**Computed band gaps of crystals with the spinel structure that contain oxygen**

Using the unnamed code with r2SCAN, the band gaps were calculated for 6 crystals with the spinel structure that contain oxygen, and the table below presents them side by side. The structures used here were not relaxed with the same method but had been relaxed beforehand with PBE. The mean atomic mass given in the table is not a result of the calculations but follows directly from the chemical formula.

| crystal | mean atomic mass (u) | band gap (eV) |
|---|---|---|
| Ti2GeO4 | 33.2 | 0.000 |
| CdRh2O4 | 54.6 | 1.200 |
| GeFe2O4 | 35.5 | 0.000 |
| Cr2GeO4 | 34.4 | 1.027 |
| ZnRh2O4 | 47.9 | 1.314 |
| MgRh2O4 | 42.0 | 1.545 |

- If we separate out the 3 crystals that contain germanium, their mean band gap is 0.342 eV, while the others average 1.353 eV.
- If we order the crystals by band gap, we see that those with a larger band gap mostly also have a higher mean atomic mass, though not in every case.
- A counterexample is provided by MgRh2O4, whose band gap of 1.545 eV is larger than the 1.200 eV of CdRh2O4, while its mean atomic mass (42.0 u) is nevertheless lower than the 54.6 u of CdRh2O4.